We calculated the energy above the bulk, mean nearest-neighbour distance and density of states near the Fermi level of 14 sheets that contain selenium with rev-vdW-DF2 as implemented in VASP, and the table that follows reports the values obtained.

\begin{tabular}{lrrrr}
\hline
crystal & form & energy above the bulk (J/m²) & mean nearest-neighbour distance (Å) & DOS within 0.2 eV of the Fermi level (states/eV per atom) \\
\hline
ZrSnSe4 & single layer & 0.31 & 2.7092 & 0.22 \\
HfSnSe4 & single layer & 0.31 & 2.6930 & 0.22 \\
Pb3SeC & 2 layers & 0.48 & 2.6668 & 0.42 \\
Ga2TeSe2 & single layer & 0.32 & 2.6109 & 0.28 \\
Zr2TiWSe8 & 2 layers & 0.42 & 2.5870 & 0.54 \\
GeSe2 & 2 layers & 0.32 & 2.5853 & 0.28 \\
TiPtTe2Se2 & single layer & 0.40 & 2.5773 & 0.35 \\
NbWSe4 & single layer & 0.41 & 2.5570 & 0.60 \\
ReMoSe4 & single layer & 0.39 & 2.5233 & 0.43 \\
VSnSe4 & 2 layers & 0.35 & 2.5217 & 0.44 \\
AlCuSe2 & 3 layers & 0.35 & 2.5020 & 0.20 \\
CrAsSe4 & 2 layers & 0.45 & 2.4834 & 0.49 \\
MnFeSe2 & 4 layers & 0.42 & 2.3635 & 0.89 \\
Fe2SeS & single layer & 0.39 & 2.1930 & 0.61 \\
\hline
\end{tabular}

- As a rule, though not without exceptions, the crystals with a higher density of states near the Fermi level are also those with a higher energy above the bulk.
- An exception to the trend appears when Fe2SeS is compared with Pb3SeC. The density of states near the Fermi level of Fe2SeS, 0.61 states/eV per atom, is higher than that of Pb3SeC, 0.42 states/eV per atom, and still its energy above the bulk is lower, 0.39 J/m² against 0.48 J/m².
- The mean energy above the bulk amounts to 0.32 J/m² among the 3 crystals that contain tin and to 0.40 J/m² among the remaining ones.